The values in the following table are the gap between filled and empty levels and maximum atomic spin moment of 11 point defects in crystals that contain oxygen. I obtained them from DD-r2SCANH calculations carried out in the unnamed code. Before these calculations I relaxed the crystal structures with a different method, HSE06.

| crystal | crystal structure | defect | gap between filled and empty levels (eV) | max. spin moment of an atom (μB) |
|---|---|---|---|---|
| BaTiO3 | Amm2 | As-doped, cell of 40 atoms | 1.7 | 0.4 |
| Y2Si2O7 | C2/m | B-doped, cell of 33 atoms | 4.7 | 0.7 |
| ZrSiO4 | I4_1/amd | B-doped, cell of 48 atoms | 2.0 | 0.2 |
| Ga2O3 | C2/m | Ni-doped, cell of 30 atoms | 4.4 | 2.2 |
| MgVO3 | Cmcm | N-doped, cell of 40 atoms | 4.9 | 0.8 |
| GeO2 | P3_121 | Mn-doped, cell of 27 atoms | 5.2 | 2.6 |
| Cd5S4O | I-4m2 | P-doped, cell of 30 atoms | 1.3 | 0.5 |
| Li2O | antifluorite | Hg-doped, cell of 48 atoms | 3.1 | 0.2 |
| LiO | P6_3/mmc | Co-doped, cell of 72 atoms | 4.5 | 1.9 |
| Al2O3 | Pbcn | Ge-doped, cell of 40 atoms | 3.3 | 0.3 |
| LaVO4 | P2_1/c | W-doped, cell of 24 atoms | 3.5 | 0.8 |

On the whole, the maximum atomic spin moment is larger where the gap between filled and empty levels is larger. Compare Hg-doped Li2O and P-doped Cd5S4O. Although the gap between filled and empty levels of Hg-doped Li2O (3.1 eV) is larger than that of P-doped Cd5S4O (1.3 eV), the maximum atomic spin moment of Hg-doped Li2O (0.2 μB) is smaller than that of P-doped Cd5S4O (0.5 μB). The largest gap between filled and empty levels in the table belongs to Mn-doped GeO2 (5.2 eV), the smallest to P-doped Cd5S4O (1.3 eV).